**Reading a table of crystals that contain nitrogen: net spin moments per atom**

The net spin moments per atom of 13 crystals that contain nitrogen appear in the table that follows. They come from calculations with HSEsol, carried out in VASP 6.6.1. Before these calculations were made, each structure was relaxed using PBEsol. Unlike the other columns, the mean atomic mass needs no calculation beyond the formula itself.

| crystal | structure | mean atomic mass (u) | net moment per atom (μB) |
|---|---|---|---|
| FeCN2 | Cmcm | 24 | 0.00 |
| MnSiN2 | P3m1 | 28 | 0.00 |
| NiCN2 | Cmcm | 25 | 0.00 |
| MnCN2 | P-6m2 | 24 | 0.00 |
| NbCrRu4N6 | P-3m1 | 53 | 0.08 |
| VZn4N4 | P-43m | 41 | 0.11 |
| Mg4VN4 | P-43m | 23 | 0.11 |
| Ti4NbCrN6 | P-3m1 | 35 | 0.16 |
| Zr4NbCrN6 | P-3m1 | 49 | 0.19 |
| HfVN2 | P4/mmm | 64 | 0.48 |
| TiCr3N4 | Pm-3m | 32 | 1.03 |
| EuSiN2 | P3m1 | 52 | 1.75 |
| GdN | zinc blende | 86 | 3.50 |

Crystals with a larger net spin moment per atom tend, on the whole, to have a higher mean atomic mass as well. Compare TiCr3N4 with NbCrRu4N6: TiCr3N4 has the larger net spin moment per atom, 1.03 μB as against 0.08 μB, and yet its mean atomic mass (32 u) is lower than that of NbCrRu4N6 (53 u).